Below are volume per atom, density and minimum direct gap of 7 crystals that contain nitrogen, calculated with r2SCAN+SOC using the unnamed code. Only the mean atomic mass is not a calculated value. It follows from the formula.

<table>
<tr><th>crystal</th><th>volume per atom (Å³)</th><th>mean atomic mass (u)</th><th>density (g/cm³)</th><th>minimum direct gap (eV)</th></tr>
<tr><td>ScB3N4 (P-43m)</td><td>7.798</td><td>16.7</td><td>3.551</td><td>3.98</td></tr>
<tr><td>Si5SnN8 (Pm)</td><td>11.300</td><td>26.5</td><td>3.896</td><td>3.71</td></tr>
<tr><td>Al3Ga5N8 (P3m1)</td><td>11.014</td><td>33.9</td><td>5.104</td><td>2.96</td></tr>
<tr><td>ScGa3N4 (P-43m)</td><td>12.116</td><td>38.8</td><td>5.313</td><td>2.92</td></tr>
<tr><td>Sc3In2N5 (Immm)</td><td>11.895</td><td>43.5</td><td>6.066</td><td>1.48</td></tr>
<tr><td>InBN2 (R3m)</td><td>10.546</td><td>38.4</td><td>6.048</td><td>1.16</td></tr>
<tr><td>Al2In2P3N (Pmm2)</td><td>19.951</td><td>48.8</td><td>4.063</td><td>0.57</td></tr>
</table>

At 19.951 Å³, the volume per atom of Al2In2P3N is the largest here. The volume per atom of ScB3N4, 7.798 Å³, is the smallest. Where the mean atomic mass is higher, the volume per atom is mostly larger as well. InBN2 breaks the pattern relative to Si5SnN8, with a higher mean atomic mass (38.4 u vs 26.5 u) but a smaller volume per atom (10.546 Å³ vs 11.300 Å³). For the 3 entries that contain indium, the volume per atom averages 14.131 Å³. The remaining ones average 10.557 Å³.